Densities of states near the Fermi level of crystals of space group P3m1

We calculated the densities of states near the Fermi level of 7 crystals of space group P3m1 with WC. The calculations were run in FLEUR MaX-R8.1. The results are in the table. The crystal structures were relaxed with PBEsol before these calculations. Unlike the other columns, the mean atomic mass is not calculated. It is taken from the formula.

```
crystal	DOS within 0.2 eV of the Fermi level (states/eV per atom)	mean atomic mass (u)
AuBiTe2	0.291	165
AlCo	0.890	43
FeCoCu	1.060	59
InCu2Au2	0.292	127
CrCoAsP	0.729	54
TaNbSi	0.485	101
HfV2CN2	0.584	53
```

The highest density of states near the Fermi level belongs to FeCoCu, with 1.060 states/eV per atom. The lowest density of states near the Fermi level belongs to AuBiTe2, with 0.291 states/eV per atom. Crystals with a higher mean atomic mass mostly have a lower density of states near the Fermi level. This is a trend, not a strict rule. The trend does not hold for FeCoCu and HfV2CN2. FeCoCu has a mean atomic mass of 59 u and HfV2CN2 one of 53 u. Still, the density of states near the Fermi level of FeCoCu is higher: 1.060 states/eV per atom against 0.584 states/eV per atom. Taking only the 3 crystals that contain cobalt, the mean density of states near the Fermi level is 0.893 states/eV per atom. Taking all the others, it is 0.413 states/eV per atom.